Here we give the gap between filled and empty levels, maximum atomic spin moment and defect formation energy of 6 point defects in crystals that contain calcium. The values come from PBEsol calculations in VASP 6.6.1.

```
crystal     crystal structure                                      defect  gap between filled and empty levels (eV)  max. spin moment of an atom (μB)  defect formation energy (eV)
CaSO4                  P6_222                Ca vacancy, cell of 35 atoms                                      0.00                              0.20                         11.28
CaCdO2                  P-4m2                Ca vacancy, cell of 31 atoms                                      0.00                              0.28                          9.08
CaCdBi4O12                 Pm  Bi vacancy (site 1 of 2), cell of 35 atoms                                      0.02                              0.56                          9.93
CaMgZnO3                 P3m1                Zn vacancy, cell of 23 atoms                                      0.09                              0.37                          5.57
CaCl2                    Pnnm           Cl interstitial, cell of 25 atoms                                      0.48                              0.40                          4.62
CaCO3                    R-3c           Li interstitial, cell of 41 atoms                                      1.18                              0.28                          1.00
```

In most cases, a crystal with a larger gap between filled and empty levels has a lower defect formation energy. This is a tendency, not a law. Among the departures from this tendency is the Bi vacancy in CaCdBi4O12. Its gap between filled and empty levels of 0.02 eV exceeds the 0.00 eV of the Ca vacancy in CaCdO2, whereas its defect formation energy (9.93 eV) is higher than the 9.08 eV found for the Ca vacancy in CaCdO2. All defects here carry no charge. The energies assume that atoms are exchanged with the pure elements.